The table lists the densities of states near the Fermi level of 10 crystals of space group Pm that contain germanium, as calculated with LAK in VASP 6.6.1. The calculations were done on structures that had previously been relaxed with PBE. Unlike the other columns, the mean atomic mass follows directly from the formula.

| crystal | DOS within 0.2 eV of the Fermi level (states/eV per atom) | mean atomic mass (u) |
|---|---|---|
| Ni4Si3Ge | 0.25 | 48.96 |
| Ge6SnC | 0.15 | 70.81 |
| Pd4Si3Ge | 0.24 | 72.82 |
| NiPd5SiGe2 | 0.23 | 84.90 |
| CoPt3Si3Ge | 0.28 | 100.13 |
| PdPt3Si3Ge | 0.24 | 106.07 |
| Pt4Si3Ge | 0.23 | 117.15 |
| PdIr3Ge4 | 0.30 | 121.70 |
| PdPt3Ge4 | 0.24 | 122.77 |
| GeSn4Pb3 | 0.16 | 146.13 |

For PdIr3Ge4, a density of states near the Fermi level of 0.30 states/eV per atom is calculated, which is the highest in the table. The lowest density of states near the Fermi level is that of Ge6SnC, 0.15 states/eV per atom. No clear relation between density of states near the Fermi level and mean atomic mass is seen in this table.